### Density and volume per atom across crystals that contain hafnium

I ran PBE calculations in VASP 6.6.1 for 12 crystals that contain hafnium. The table gives their density and volume per atom. The mean atomic mass column comes straight from the formula, not from any calculation.

```
crystal     structure  density (g/cm³)  volume per atom (Å³)  mean atomic mass (u)
HfSi2Ge3N8         Pm            5.282                 12.68                  40.3
HfV2H4         I4_1/a            8.223                  8.20                  40.6
ZrHfNb2O8        Pmm2            7.285                 11.08                  48.6
Sr2ZrHfO6      P4/mcc            6.391                 14.06                  54.1
HfSn3O8         P-4m2            7.793                 11.77                  55.2
Hf2Ti2AlN3   P6_3/mmc            8.569                 12.64                  65.2
ZrHfRuN3       P2_1/m            9.974                 11.45                  68.8
HfTa2Nb4N7         Cm           10.930                 10.96                  72.1
HfTa5N6         P-31m           14.559                 11.09                  97.3
SrHfSb2Se2       P4mm            7.049                 26.21                 111.3
Hf4CN            P2/c           12.691                 16.14                 123.3
ZrHfTi2Re8       P3m1           15.217                 16.87                 154.6
```

Crystals with a higher density mostly have a higher mean atomic mass as well. It is a tendency, not a strict rule. Compare Hf2Ti2AlN3 with SrHfSb2Se2. Hf2Ti2AlN3 has the higher density of the two, 8.569 g/cm³ against 7.049 g/cm³. Its mean atomic mass is still lower, 65.2 u against 111.3 u. The atoms of SrHfSb2Se2 are heavier than those of Hf2Ti2AlN3. Even so, SrHfSb2Se2 is less dense. Each atom in SrHfSb2Se2 has 26.21 Å³ of space, against 12.64 Å³ in Hf2Ti2AlN3. Since density is mean atomic mass divided by volume per atom, the extra room outweighs the extra mass. ZrHfTi2Re8 has the highest density in the table, at 15.217 g/cm³. HfSi2Ge3N8 has the lowest, at 5.282 g/cm³.